# Computed effective electron mass and volume per atom across crystals that contain arsenic

Below are the effective electron mass and volume per atom for 10 crystals that contain arsenic, calculated with PBE as implemented in ABINIT. The mean atomic mass column comes straight from the chemical formula rather than from the calculations.

| crystal | structure | mean atomic mass (u) | electron mass (mₑ) | volume per atom (Å³) |
|---|---|---|---|---|
| Si2As2O | Cmc2_1 | 44 | 0.438 | 21.04 |
| Ga4AsP3 | Cm | 56 | 0.083 | 21.56 |
| Ba2Li2AsP | Pmm2 | 66 | 0.161 | 26.35 |
| Al5GaAs6 | P3m1 | 55 | 0.091 | 23.53 |
| Al4AsP3 | P-4m2 | 34 | 0.316 | 21.50 |
| YAsO4 | I4_1/amd | 38 | 0.478 | 13.47 |
| NaAsSeS | R3m | 52 | 0.178 | 22.15 |
| NaAsF6 | Fm-3m | 26 | 0.936 | 17.30 |
| Li3As | P6_3/mmc | 24 | 0.290 | 16.10 |
| Li6AsP | P-6m2 | 18 | 0.293 | 15.39 |

As a rough rule in this table, the effective electron mass is smaller for crystals whose volume per atom is larger, although not every pair follows it. The trend breaks for Si2As2O relative to Li3As, where a larger volume per atom (21.04 Å³ rather than 16.10 Å³) comes with an effective electron mass that is larger, namely 0.438 mₑ rather than 0.290 mₑ. Of all the entries, NaAsF6 shows the largest effective electron mass (0.936 mₑ) and Ga4AsP3 the smallest (0.083 mₑ).